Calculated band gaps of crystals that contain oxygen

Here we compare 10 crystals that contain oxygen in terms of their band gaps. The values were computed with PBEsol, using SIESTA 5.4.2. The geometries used here come from an earlier relaxation with r2SCAN. Unlike the other columns, the mean atomic mass is not calculated but read off from the formula.

```
crystal     structure  mean atomic mass (u)  band gap (eV)
TaNbW2O8         Cmm2                 64.13           0.00
Ca2CuCl2O2     I4/mmm                 35.23           0.00
BaSrCu6O8        Immm                 45.89           0.00
LuFe2BiO6      P4/mmm                 59.16           0.00
BaSc2HfO6      P4/mmm                 50.17           1.50
Zr3SnPb2O9     P4/mmm                 63.38           2.06
Zr2GeO6         P-3m1                 39.01           2.12
KZr2AlO6         Amm2                 34.45           3.25
NaLaHf2O6       I-42m                 61.49           3.86
La4Zr3O12         R-3                 53.75           3.89
```

In this table, the band gap and the mean atomic mass show no clear relation to each other. The 4 crystals that contain zirconium have a mean band gap of 2.83 eV, the others one of 0.89 eV.